## Results for films with (0001) faces: work function and density of states near the Fermi level

The table that follows gives calculated values of work function and density of states near the Fermi level for 10 films with (0001) faces. All calculations were run in CP2K with PBEsol. Geometries were taken from an earlier relaxation with PBE.

\begin{tabular}{lrrrr}
\hline
crystal & crystal structure & film & work function (eV) & DOS within 0.2 eV of the Fermi level (states/eV per atom) \\
\hline
PdPtRh(0001) & – & 14 Å, Pt at the surface & 5.9 & 2.0 \\
Ni(0001) & hcp & 4.1 Å & 5.1 & 1.9 \\
NbCo3(0001) & P6\_3/mmc & 6.2 Å & 5.0 & 1.9 \\
TaCo3(0001) & R-3m & 16.7 Å & 4.9 & 1.3 \\
Zr(0001) & hcp & 12.9 Å & 4.5 & 1.3 \\
Ir2Ru(0001) & CdI2 type & 13.4 Å & 5.6 & 1.1 \\
TaSi2(0001) & P6\_422 & 11.0 Å & 4.5 & 0.7 \\
CuWSi(0001) & – & 9 Å, Cu at the surface & 5.0 & 0.7 \\
VSi2(0001) & P6\_422 & 4.2 Å & 4.6 & 0.5 \\
Al3Pt2(0001) & P-3m1 & 15.7 Å & 4.3 & 0.2 \\
\hline
\end{tabular}

Where the work function is larger, the density of states near the Fermi level is usually higher too. A comparison of CuWSi(0001) with Zr(0001) runs the other way. With 5.0 eV against 4.5 eV, the work function of CuWSi(0001) is larger, while its density of states near the Fermi level, 0.7 states/eV per atom against 1.3 states/eV per atom, is lower.